# Young's modulus, elastic constant C13, elastic constant C44 and maximum zone-centre phonon frequency without LO shift of crystals of space group P-3m1 that contain germanium

Here are 7 crystals of space group P-3m1 that contain germanium with their Young's modulus, elastic constant C13, elastic constant C44 and maximum zone-centre phonon frequency without LO shift. The values were calculated with PET-OMat-S, using UPET.

```
crystal     Young's modulus (GPa)  C13 (GPa)  C44 (GPa)  max. phonon at Γ, no LO shift (cm⁻¹)
MnCo2RuGe2                 195.14        126      73.61                                 258.2
GeSn2Te2Se                  59.73         35      40.85                                 149.0
Fe2Co3Ge                   188.04         92      61.48                                 257.4
GeSn2S3                     72.24         46      45.47                                 225.8
Ni2Ge3                      44.51         98      17.00                                 221.1
Ta2NbGe3                   113.41        132      93.24                                 243.1
Co2NiGe6                   101.42        103      40.45                                 254.3
```

The maximum zone-centre phonon frequency without LO shift ranges from 149.0 cm⁻¹ for GeSn2Te2Se up to 258.2 cm⁻¹ for MnCo2RuGe2. On the whole, the maximum zone-centre phonon frequency without LO shift goes up with the Young's modulus: where the Young's modulus is higher, the maximum zone-centre phonon frequency without LO shift is mostly higher too. The tendency does not hold for GeSn2Te2Se and Ni2Ge3. Although GeSn2Te2Se has a higher Young's modulus (59.73 GPa against 44.51 GPa), its maximum zone-centre phonon frequency without LO shift (149.0 cm⁻¹) is lower than that of Ni2Ge3 (221.1 cm⁻¹).